**Results for point defects in crystals that contain selenium: maximum shift of a host atom, outward shift of the neighbours and defect formation energy**

Below are the maximum shift of a host atom, outward shift of the neighbours and defect formation energy of 9 point defects in crystals that contain selenium. All values come from PET-OMat-S+D3(BJ) calculations run in UPET 0.3.1.

<table>
<tr><th>crystal</th><th>crystal structure</th><th>defect</th><th>max. shift of a host atom (Å)</th><th>mean outward shift of neighbours (Å)</th><th>defect formation energy (eV)</th></tr>
<tr><td>ZrHfSe4</td><td>P-3m1</td><td>Zr vacancy, cell of 23 atoms</td><td>0.077</td><td>−0.065</td><td>7.19</td></tr>
<tr><td>WMoSe2S2</td><td>P-6m2</td><td>S-on-Mo antisite, cell of 24 atoms</td><td>0.069</td><td>0.049</td><td>5.39</td></tr>
<tr><td>Zn3Se2S</td><td>P3m1</td><td>S vacancy, cell of 23 atoms</td><td>0.770</td><td>−0.205</td><td>3.84</td></tr>
<tr><td>WSeS</td><td>P-6m2</td><td>S vacancy (site 2 of 2), cell of 47 atoms</td><td>0.039</td><td>−0.020</td><td>3.79</td></tr>
<tr><td>Ga8Se7S</td><td>P1</td><td>Ga vacancy (site 1 of 8), cell of 31 atoms</td><td>1.337</td><td>−0.300</td><td>2.15</td></tr>
<tr><td>Na4Ag4Te2SeS</td><td>I4mm</td><td>Na vacancy (next to 4 Ag, 1 Se and 4 Te), cell of 23 atoms</td><td>0.069</td><td>−0.015</td><td>1.96</td></tr>
<tr><td>Sb2TeSeS</td><td>R3m</td><td>Se-on-Sb antisite (6-fold site), cell of 35 atoms</td><td>0.206</td><td>−0.148</td><td>1.34</td></tr>
<tr><td>WMo3SeS7</td><td>Cm</td><td>Se-on-S antisite (site 7 of 7), cell of 24 atoms</td><td>0.034</td><td>0.023</td><td>0.54</td></tr>
<tr><td>Sn4SeS7</td><td>Pm</td><td>Se-on-S antisite (site 7 of 7), cell of 24 atoms</td><td>0.029</td><td>0.020</td><td>0.28</td></tr>
</table>

The maximum shift of a host atom ranges from 0.029 Å for the Se-on-S antisite in Sn4SeS7 to 1.337 Å for the Ga vacancy in Ga8Se7S. The outward shift of the neighbours mostly decreases as the maximum shift of a host atom increases, with some exceptions. The S-on-Mo antisite in WMoSe2S2 is an exception to this: its maximum shift of a host atom is larger than that of the Se-on-S antisite in Sn4SeS7 (0.069 Å against 0.029 Å), yet its outward shift of the neighbours is larger (0.049 Å against 0.020 Å).

Only neutral defects are considered, and atoms are exchanged with the pure elements in the energies given.